Crystals that contain nickel: formation energy, volume per atom and maximum atomic spin moment

Values of formation energy, volume per atom and maximum atomic spin moment were computed with PBE+U in VASP for 11 crystals that contain nickel. They are listed below.

```json
[
  {"crystal": "MnNiB3O7", "structure": "Cmme", "formation energy (eV/atom)": -2.29, "volume per atom (Å³)": 8.7, "max. spin moment of an atom (μB)": 4.69},
  {"crystal": "FeNi2SbO6", "structure": "P2_1/c", "formation energy (eV/atom)": -1.53, "volume per atom (Å³)": 10.7, "max. spin moment of an atom (μB)": 4.30},
  {"crystal": "LiMnNiF6", "structure": "C2/c", "formation energy (eV/atom)": -2.71, "volume per atom (Å³)": 11.0, "max. spin moment of an atom (μB)": 3.87},
  {"crystal": "FeNi2P2O8", "structure": "P2_1/c", "formation energy (eV/atom)": -2.18, "volume per atom (Å³)": 11.4, "max. spin moment of an atom (μB)": 3.76},
  {"crystal": "VZnNiO4", "structure": "Cmcm", "formation energy (eV/atom)": -1.75, "volume per atom (Å³)": 11.7, "max. spin moment of an atom (μB)": 1.79},
  {"crystal": "MnCrNiO4", "structure": "Cmcm", "formation energy (eV/atom)": -1.68, "volume per atom (Å³)": 12.0, "max. spin moment of an atom (μB)": 4.58},
  {"crystal": "LiLa4NiO8", "structure": "Cmmm", "formation energy (eV/atom)": -3.20, "volume per atom (Å³)": 13.1, "max. spin moment of an atom (μB)": 1.02},
  {"crystal": "BaSr3Ni4F16", "structure": "Cm", "formation energy (eV/atom)": -3.28, "volume per atom (Å³)": 14.3, "max. spin moment of an atom (μB)": 1.84},
  {"crystal": "LaGdNi7", "structure": "R-3m", "formation energy (eV/atom)": -0.33, "volume per atom (Å³)": 14.7, "max. spin moment of an atom (μB)": 6.95},
  {"crystal": "EuNi9As5", "structure": "P6_3/mmc", "formation energy (eV/atom)": -0.43, "volume per atom (Å³)": 14.7, "max. spin moment of an atom (μB)": 6.73},
  {"crystal": "CsZrNiF7", "structure": "Cmcm", "formation energy (eV/atom)": -3.39, "volume per atom (Å³)": 15.7, "max. spin moment of an atom (μB)": 1.86}
]
```

For most crystals in the table, a larger maximum atomic spin moment corresponds to a higher formation energy. LiMnNiF6 has a larger maximum atomic spin moment than VZnNiO4 (3.87 μB against 1.79 μB), but its formation energy is lower (-2.71 eV/atom against -1.75 eV/atom). The formation energy ranges from -3.39 eV/atom for CsZrNiF7 to -0.33 eV/atom for LaGdNi7.